Bulk modulus, shear modulus and lattice parameter a of crystals of space group P3 that contain nitrogen from calculation

The table lists the bulk modulus, shear modulus and lattice parameter a of 8 crystals of space group P3 that contain nitrogen, calculated with PET-OMat-S in UPET.

```
crystal           bulk modulus (GPa)  shear modulus (GPa)   a (Å)
Al5GaAsPN4                       125                   72  5.9254
Sc3Al3GaIn4BN12                  150                   68  5.7781
Sc3Al3Ga2In3BN12                 153                   70  5.7234
Sc3Al3Ga3In2BN12                 159                   75  5.6667
TiWCN                            253                  136  5.1532
TaNbVN3                          286                  155  5.1469
Ta3WMo2N6                        328                  131  5.1878
Ta3W2MoN6                        336                  135  5.1929
```

Crystals with a higher shear modulus tend to have a smaller lattice parameter a. The trend does not hold for Al5GaAsPN4 and Sc3Al3GaIn4BN12. Although the shear modulus of Al5GaAsPN4 is higher (72 GPa compared with 68 GPa), its lattice parameter a is larger, at 5.9254 Å against 5.7781 Å. The largest lattice parameter a in the set belongs to Al5GaAsPN4, at 5.9254 Å, while TaNbVN3 has the smallest lattice parameter a, at 5.1469 Å. Averaged over the 4 crystals that contain gallium, the lattice parameter a is 5.7734 Å, against 5.1702 Å for the other crystals.